The following values of minimum optical phonon frequency, mean nearest-neighbour distance and formation energy were obtained from PET-OMat-S calculations in UPET for 17 crystals that contain palladium.

```
crystal	structure	min. optical phonon at Γ (cm⁻¹)	mean nearest-neighbour distance (Å)	formation energy (eV/atom)
Fe2CoPd	P3m1	-52.97	2.53	0.107
FeCoPd2	F-43m	136.75	2.62	0.083
Pd3Ir	C2/c	99.28	2.70	0.065
MnFe2Ni6Pd3	Pmm2	87.69	2.58	-0.087
Al2PdGe2	P-3m1	89.33	2.65	-0.136
In2Au3Pd2Si3	P2/m	-40.79	2.61	-0.152
PdMoGe2	P2_1	87.63	2.56	-0.201
AlPd7	Fm-3m	45.03	2.77	-0.321
Ni3PdSiGe3	Pm	98.33	2.38	-0.345
Co2PdSi6	P-3m1	75.07	2.31	-0.379
Pd4Ir2SiGe2	Pm	53.59	2.45	-0.429
La2CuPd	P4/mmm	41.09	3.17	-0.434
MnAlNiPd	P4mm	124.76	2.54	-0.455
ZrTi2PdSi4	Pmmm	-117.13	2.59	-0.458
Co3Pd2RuSi3	Amm2	100.75	2.33	-0.459
Mg3Al2Pd3	Pmm2	57.72	2.74	-0.476
Pd2SiGe	Pmn2_1	82.76	2.50	-0.484
```

Of all crystals listed, Fe2CoPd has the highest formation energy (0.107 eV/atom), while Pd2SiGe has the lowest (-0.484 eV/atom). The formation energy and the mean nearest-neighbour distance show no clear relation in this table. Although the formation energy of Pd4Ir2SiGe2 (-0.429 eV/atom) is close to that of La2CuPd (-0.434 eV/atom), their mean nearest-neighbour distance differs clearly: 2.45 Å against 3.17 Å. Among the crystals listed, 3 contain iron. Their mean formation energy is 0.034 eV/atom, compared with -0.333 eV/atom for the rest. A remark on the table: any negative phonon frequency represents an imaginary one. The structure in question is therefore not stable as given.